Here we have 12 point defects in crystals that contain nitrogen, and for each one the table lists the change in volume per atom, distance to the site's neighbours and density of states near the Fermi level, all calculated with r2SCAN in VASP.

```
crystal     crystal structure                      defect  change in volume (%)  mean distance to neighbours (Å)  DOS within 0.4 eV of the Fermi level (states/eV per atom)
Zr4TiN5                  R-3m                       20% S                 9.486                             2.66                                                       0.41
Hf3TiN4                I4/mmm   P-doped, cell of 32 atoms                 3.480                             2.41                                                       0.35
Ti3Mo3C2N4               P3m1                       25% O                -0.108                             2.18                                                       0.49
HfTiCN                     Pm                      25% Cl                 5.735                             2.41                                                       0.35
TiN                 NiAs type  Cl-doped, cell of 36 atoms                 3.223                             2.32                                                       0.41
Ta2NbN3                   P-6  Bi-doped, cell of 36 atoms                 1.762                             2.28                                                       0.14
WMo7N8                   P2/m                     12.5% O                 0.761                             2.25                                                       0.46
TaNbCN                    P-6                     16.7% P                 3.584                             2.37                                                       0.30
ScN                 rock salt                    12.5% Zr                 0.487                             2.25                                                       0.10
HfTi5N6                  P2/m                      20% Pb                13.141                             2.47                                                       0.35
ZrHfN2                   Pmma                      25% Pb                 5.738                             2.51                                                       0.29
Zr2N                   rutile                       25% O                -0.268                             2.29                                                       0.45
```

If we look down the change in volume per atom column, HfTi5N6 with 20% Pb has the largest change in volume per atom, 13.141 %, while Zr2N with 25% O has the smallest change in volume per atom, -0.268 %. Broadly, crystals with a larger change in volume per atom also have a larger distance to the site's neighbours, though not every pair follows this.

Take WMo7N8 with 12.5% O and Zr2N with 25% O, though. The change in volume per atom of WMo7N8 with 12.5% O is larger, 0.761 % to -0.268 %, but its distance to the site's neighbours, at 2.25 Å, is smaller than the 2.29 Å of Zr2N with 25% O. On average, the 4 crystals that contain hafnium come to a change in volume per atom of 7.024 %, while the remaining crystals average 2.366 %.